**Calculated formation energy, density of states near the Fermi level and mean nearest-neighbour distance for crystals that contain antimony**

For 10 crystals that contain antimony I calculated the formation energy, density of states near the Fermi level and mean nearest-neighbour distance with PBE+D3(BJ) in CP2K 2026.2. The results are in the table that follows. The mean atomic mass in the table is not a calculated result. It follows directly from the chemical formula.

```
crystal,structure,mean atomic mass (u),formation energy (eV/atom),DOS within 0.2 eV of the Fermi level (states/eV per atom),mean nearest-neighbour distance (Å)
NaSb,rock salt,72.38,0.221,1.036,3.074
BiSb,zinc blende,165.37,0.365,0.507,3.066
CaCdSb,P-62m,91.42,-0.560,0.507,3.064
NaSb,P6_3/mmc,72.38,0.385,0.698,2.992
Sb2Te3,C2/c,125.26,-0.013,0.380,2.980
AgAu2Sb,P-6m2,155.89,0.115,0.452,2.777
GaSb2As2P,Imm2,82.34,0.191,0.265,2.561
Bi4SbBrO4,C2/m,110.16,-0.822,0.079,2.526
Ga3SbP4,R3m,56.85,-0.151,0.329,2.397
InBSbN,R3m,65.35,0.100,0.126,1.897
```

The density of states near the Fermi level ranges from 0.079 states/eV per atom for Bi4SbBrO4 to 1.036 states/eV per atom for NaSb (rock salt). Density of states near the Fermi level and mean nearest-neighbour distance broadly move together. Most crystals with a higher density of states near the Fermi level also have a larger mean nearest-neighbour distance. I find that NaSb (P6_3/mmc) and BiSb break the tendency. NaSb (P6_3/mmc) has the higher density of states near the Fermi level (0.698 states/eV per atom to 0.507 states/eV per atom), while its mean nearest-neighbour distance, 2.992 Å, is smaller than that of BiSb, 3.066 Å.